Calculated distance to the site's neighbours, maximum gap near the Fermi level and change in volume per atom of point defects in crystals that contain aluminium

In this example, 8 point defects in crystals that contain aluminium are compared. Their distance to the site's neighbours, maximum gap near the Fermi level and change in volume per atom were calculated with PBEsol, using Quantum ESPRESSO.

```json
[
  {"crystal": "Al2InAs3", "crystal structure": "P3m1", "defect": "Sn-doped, −1% biaxial strain in the (0001) plane, cell of 24 atoms", "mean distance to neighbours (Å)": 2.64, "max. gap near the Fermi level (eV)": 0.27, "change in volume (%)": 1.3},
  {"crystal": "Al2GaIn4P7", "crystal structure": "R3m", "defect": "25% Zn", "mean distance to neighbours (Å)": 2.38, "max. gap near the Fermi level (eV)": 0.39, "change in volume (%)": -3.8},
  {"crystal": "Sc4AlInN6", "crystal structure": "Cm", "defect": "25% Cd", "mean distance to neighbours (Å)": 2.35, "max. gap near the Fermi level (eV)": 1.78, "change in volume (%)": 2.8},
  {"crystal": "Al2GaN3", "crystal structure": "P3m1", "defect": "As-doped, cell of 24 atoms", "mean distance to neighbours (Å)": 2.23, "max. gap near the Fermi level (eV)": 0.57, "change in volume (%)": 7.4},
  {"crystal": "GaAlN2", "crystal structure": "Pmn2_1", "defect": "Cd-doped, cell of 32 atoms", "mean distance to neighbours (Å)": 2.17, "max. gap near the Fermi level (eV)": 2.51, "change in volume (%)": 2.2},
  {"crystal": "ScAl2Ga3N6", "crystal structure": "Cm", "defect": "8.33% C", "mean distance to neighbours (Å)": 2.02, "max. gap near the Fermi level (eV)": 1.77, "change in volume (%)": 1.0},
  {"crystal": "AlGa2N3", "crystal structure": "P3m1", "defect": "25% Zn", "mean distance to neighbours (Å)": 1.98, "max. gap near the Fermi level (eV)": 1.41, "change in volume (%)": 0.9},
  {"crystal": "AlB2N3", "crystal structure": "I-4m2", "defect": "Si-doped, cell of 30 atoms", "mean distance to neighbours (Å)": 1.75, "max. gap near the Fermi level (eV)": 3.01, "change in volume (%)": -0.7}
]
```

The largest maximum gap near the Fermi level in the table is found for Si-doped AlB2N3 (3.01 eV), and the smallest maximum gap near the Fermi level for Sn-doped Al2InAs3 (0.27 eV). A larger maximum gap near the Fermi level mostly goes with a smaller distance to the site's neighbours in this table, but not in every case. The trend does not hold everywhere. Compared with AlGa2N3 with 25% Zn, Sc4AlInN6 with 25% Cd has a larger maximum gap near the Fermi level (1.78 eV against 1.41 eV), but its distance to the site's neighbours is larger (2.35 Å against 1.98 Å). If only the 3 crystals that contain indium are considered, a mean maximum gap near the Fermi level of 0.81 eV is obtained, compared with 1.85 eV for the remaining crystals.